## Calculated formation energy, mean nearest-neighbour distance, refractive index and static permittivity of crystals that contain tin

The table lists the calculated formation energy, mean nearest-neighbour distance, refractive index and static permittivity of 7 crystals that contain tin. All values were obtained with r2SCAN in the unnamed plane-wave code.

| crystal | structure | formation energy (eV/atom) | mean nearest-neighbour distance (Å) | long-wavelength refractive index | static relative permittivity |
|---|---|---|---|---|---|
| ZrPtSn | half-Heusler | -1.159 | 2.762 | 3.9 | 19.7 |
| Mg2GeSnAs2P2 | C2 | -0.392 | 2.443 | 3.0 | 11.4 |
| GeSnS4 | I-4 | -0.433 | 2.254 | 2.3 | 8.3 |
| SnS2 | I-42d | -0.437 | 2.411 | 2.2 | 8.5 |
| SiGeSnN4 | Pm | -0.303 | 1.815 | 2.2 | 10.3 |
| BaSnO3 | R-3c | -2.464 | 2.237 | 2.1 | 18.3 |
| Sr4TiSnO8 | C2/m | -2.993 | 2.114 | 2.0 | 24.8 |

Crystals with a higher static permittivity tend to have a lower formation energy. The tendency does not hold for Mg2GeSnAs2P2 compared with SnS2. Although the static permittivity of Mg2GeSnAs2P2 is higher, at 11.4 against 8.5, its formation energy of -0.392 eV/atom is higher than the -0.437 eV/atom of SnS2.

The comparison of SiGeSnN4 with GeSnS4 gives a further exception. Although the static permittivity of SiGeSnN4 is higher (10.3 against 8.3), its formation energy is higher than that of GeSnS4 (-0.303 eV/atom against -0.433 eV/atom). SiGeSnN4 shows the highest formation energy in the table, -0.303 eV/atom. The lowest formation energy, -2.993 eV/atom, belongs to Sr4TiSnO8.

Whether each of these crystals can be made is not settled by such calculations, and some of them exist only on paper.